Formation energy, net spin moment per atom and volume per atom in a set of crystals of space group P6_3/mmc

The following table holds calculated values. It gives the formation energy, net spin moment per atom and volume per atom for 8 crystals of space group P6_3/mmc. The calculations used PBE+U in VASP. The mean atomic mass is fixed by the composition. It was not calculated.

| crystal | formation energy (eV/atom) | net moment per atom (μB) | volume per atom (Å³) | mean atomic mass (u) |
|---|---|---|---|---|
| RbV3Ge2O9 | -2.372 | 0.40 | 14.51 | 35.2 |
| Rb3MgFe2F9 | -3.031 | 0.53 | 15.34 | 37.6 |
| Cs3Fe2F9 | -2.899 | 0.71 | 19.66 | 48.7 |
| AlInCo4O7 | -1.832 | 0.00 | 11.92 | 37.7 |
| Mn4CrGaO7 | -2.043 | 0.00 | 12.68 | 34.9 |
| Mn2CuAgO4 | -1.456 | 1.00 | 12.68 | 43.2 |
| LiCo2AgO4 | -1.296 | 0.00 | 10.58 | 37.1 |
| Mg4AlFeO7 | -2.824 | 0.39 | 11.31 | 22.5 |

Crystals with a larger volume per atom mostly have a larger net spin moment per atom as well. Rb3MgFe2F9 and Mn2CuAgO4 go against this tendency. The volume per atom of Rb3MgFe2F9 is larger, at 15.34 Å³ against 12.68 Å³. Yet its net spin moment per atom is smaller, at 0.53 μB against 1.00 μB.